### Calculated maximum atomic spin moment and maximum gap near the Fermi level of point defects in crystals that contain oxygen

For 9 point defects in crystals that contain oxygen, the table gives maximum atomic spin moment and maximum gap near the Fermi level. The values come from HSE03 calculations run in the unnamed plane-wave code. The structures used here had earlier been relaxed with PBE.

```
crystal    crystal structure                               defect  max. spin moment of an atom (μB)  max. gap near the Fermi level (eV)
Mg2ZnO3                 Immm                             16.7% As                             0.347                               0.605
BiFeO3                   R3c          O vacancy, cell of 29 atoms                             3.927                               1.235
ZnAlInO4                 R3m         Al vacancy, cell of 48 atoms                             0.539                               2.312
Mg4Zn3O7                C2/m            N-doped, cell of 42 atoms                             0.461                               2.383
ZnSiO3                  C2/m         Si vacancy, cell of 29 atoms                             0.652                               2.516
Mg2SnO4                 Imma           Ga-doped, cell of 28 atoms                             0.302                               3.519
LiTaO3                   R3c    Li interstitial, cell of 41 atoms                             0.098                               4.487
LaYAl2O6                Imm2           Cd-doped, cell of 40 atoms                             0.178                               4.816
Mg2SiGeO6                 R3  Mg-on-Si antisite, cell of 40 atoms                             0.253                               5.310
```

Maximum gap near the Fermi level ranges from 0.605 eV for Mg2ZnO3 with 16.7% As up to 5.310 eV for the Mg-on-Si antisite in Mg2SiGeO6. On the whole, maximum atomic spin moment runs against maximum gap near the Fermi level: where the maximum gap near the Fermi level is larger, the maximum atomic spin moment tends to be smaller. The Si vacancy in ZnSiO3 and Mg2ZnO3 with 16.7% As go against this: the Si vacancy in ZnSiO3 has the larger maximum gap near the Fermi level of the two (2.516 eV against 0.605 eV), yet its maximum atomic spin moment is larger, 0.652 μB against 0.347 μB. The mean maximum gap near the Fermi level is 1.954 eV among the 4 crystals that contain zinc and 3.873 eV among the others.